**Results for crystals of two elements: mean nearest-neighbour distance and density**

The table lists mean nearest-neighbour distance and density for 10 crystals of two elements, calculated with PET-OMat-S in UPET. The mean atomic mass follows from the chemical formula and is therefore not an output of the calculations.

| crystal | structure | mean atomic mass (u) | mean nearest-neighbour distance (Å) | density (g/cm³) |
|---|---|---|---|---|
| MnO2 | P4_2nm | 28.98 | 1.92 | 4.9 |
| FeF2 | P4_2/mnm | 31.28 | 2.04 | 4.1 |
| YF3 | ReO3 type | 36.48 | 2.19 | 2.9 |
| Si3Ge2 | R-3m | 45.90 | 2.40 | 3.5 |
| FeSb2 | Pnnm | 99.79 | 2.57 | 8.1 |
| Cu3Rh | Cmmm | 73.39 | 2.59 | 9.7 |
| TaPd3 | Cu3Au type | 125.05 | 2.81 | 13.2 |
| LuAl3 | P6_3/mmc | 63.98 | 2.84 | 5.6 |
| NaSb | P6_3/mmc | 72.38 | 3.00 | 3.2 |
| Cd7Ag | Fm-3m | 111.84 | 3.14 | 8.5 |

The largest value of density is found for TaPd3, the smallest for YF3. The two values are 13.2 g/cm³ and 2.9 g/cm³. Crystals with a higher density mostly have a higher mean atomic mass as well. MnO2 and NaSb deviate from this tendency. MnO2 has the higher density of the two (4.9 g/cm³ against 3.2 g/cm³), yet its mean atomic mass is lower than that of NaSb (28.98 u against 72.38 u). NaSb is less dense than MnO2 although its atoms are heavier. The reason is the larger volume per atom of NaSb: 37.38 Å³ against 9.76 Å³. Since density is mean atomic mass divided by volume per atom, the larger volume more than offsets the higher mass.